The table below lists the electron affinity, minimum direct gap and ionisation energy I have calculated so far for 10 films with (100) faces, using PBE+D3 in SIESTA. For the structures I used geometries previously relaxed with PBE.

```
crystal         crystal structure    film  electron affinity (eV)  minimum direct gap (eV)  ionisation energy (eV)
Ga2O3(100)                   C2/m  18.2 Å                     5.0                      1.9                   6.971
Zn4CdSe4S(100)               Imm2   6.1 Å                     3.7                      2.1                   5.822
Al2GaP3(100)                I-4m2   7.8 Å                     4.1                      1.8                   5.460
AlIn4P5(100)                 Imm2   8.3 Å                     3.8                      1.5                   5.278
ZnGeN2(100)                Pna2_1   8.3 Å                     4.1                      1.3                   5.278
ZnCd2Te3(100)               I-4m2   6.9 Å                     3.6                      1.6                   5.215
GaIn2P3(100)                I-4m2   8.2 Å                     3.8                      1.4                   5.130
CaLaAlO4(100)                I4mm   3.7 Å                     0.9                      3.8                   4.531
AlGa4P5(100)                  I-4   8.7 Å                     3.3                      1.4                   4.498
Mg2SiSnN4(100)                I-4   4.7 Å                     3.5                      0.9                   4.260
```

Among these results, Mg2SiSnN4(100) has the lowest ionisation energy (4.260 eV) and Ga2O3(100) the highest ionisation energy (6.971 eV). On the whole, a higher ionisation energy is mostly found in the crystals whose electron affinity is larger. The trend fails for ZnGeN2(100) and Zn4CdSe4S(100). ZnGeN2(100) leads in electron affinity, 4.1 eV to 3.7 eV, and yet its ionisation energy of 5.278 eV is lower than the 5.822 eV of Zn4CdSe4S(100).